Table of density and maximum zone-centre phonon frequency without LO shift for crystals of space group P4/mmm

This table contains calculated density and maximum zone-centre phonon frequency without LO shift for 12 crystals of space group P4/mmm. Method: PBE. Program: Quantum ESPRESSO 7.5.

```
crystal    density (g/cm³)  max. phonon at Γ, no LO shift (cm⁻¹)
TaCo2Ir               15.5                                 235.5
BaCa2PbS               4.3                                 302.1
BaCa2PbSe              4.4                                 270.8
ScTa                   9.3                                 135.7
BaSrCl4                3.2                                 195.6
ZrHfGe2O6              6.1                                 835.4
Al2RhIr               10.6                                 408.8
BaSrTi2O6              5.5                                 683.2
CsRbF2                 4.1                                 157.2
Al2NiRh                7.0                                 383.9
NaLaTi2O6              4.9                                 749.0
Mg2ZnCdO4              5.5                                 535.5
```

In this set, the maximum zone-centre phonon frequency without LO shift shows no clear dependence on the density. The 4 crystals that contain barium have a mean density of 4.3 g/cm³, the remaining ones a mean of 7.9 g/cm³.